The change in volume per atom, distance to the site's neighbours and density of states near the Fermi level of 15 point defects in crystals that contain carbon were calculated with PBEsol, using GPAW, and are collected in the table.

| crystal | crystal structure | defect | change in volume (%) | mean distance to neighbours (Å) | DOS within 0.4 eV of the Fermi level (states/eV per atom) |
|---|---|---|---|---|---|
| Ti5Si3C | P6_3/mcm | Zr-doped, cell of 36 atoms | 1.5 | 2.66 | 0.57 |
| TaNbC2 | P-6 | 16.7% Pb | 3.0 | 2.64 | 0.42 |
| Si3C | P-4m2 | 12.5% As | 4.4 | 2.43 | 0.11 |
| Si5Ge3C2 | R3m | P-doped, cell of 30 atoms | 4.3 | 2.41 | 0.19 |
| HfC | I4/mmm | 25% P, +1% biaxial strain in the (001) plane | 4.1 | 2.39 | 0.21 |
| Ge6SnC | P3m1 | Sb-doped, cell of 32 atoms | 0.5 | 2.37 | 0.13 |
| Si2GeC | Cmm2 | 25% As | -0.5 | 2.37 | 0.15 |
| Nb4InC3 | P6_3/mmc | 12.5% Zr | 1.5 | 2.30 | 0.26 |
| GeC | rock salt | B-doped, cell of 32 atoms | 1.2 | 2.22 | 0.35 |
| HfTiCN | P4/mmm | 25% V, −1% biaxial strain in the (001) plane | -0.4 | 2.18 | 0.35 |
| TiC | rock salt | N-doped, cell of 32 atoms | -0.4 | 2.14 | 0.17 |
| Ca3VAs2C | P-6m2 | Ta-doped, cell of 28 atoms | 0.6 | 2.13 | 0.66 |
| Ge5C3 | Cm | 11.1% As | 5.6 | 2.02 | 0.17 |
| Ge2PbC3 | P3m1 | Al-doped, cell of 24 atoms | -2.5 | 2.02 | 0.21 |
| Si3GeC2 | Pmm2 | B-doped, cell of 24 atoms | -2.7 | 1.69 | 0.11 |

The distance to the site's neighbours hardly differs between N-doped TiC and Ta-doped Ca3VAs2C (2.14 Å, 2.13 Å), while the density of states near the Fermi level does: 0.17 states/eV per atom against 0.66 states/eV per atom. Across this table, the distance to the site's neighbours gives no clear guide to the density of states near the Fermi level. For the 7 crystals that contain germanium, the mean density of states near the Fermi level is 0.19 states/eV per atom. The remaining crystals give 0.34 states/eV per atom.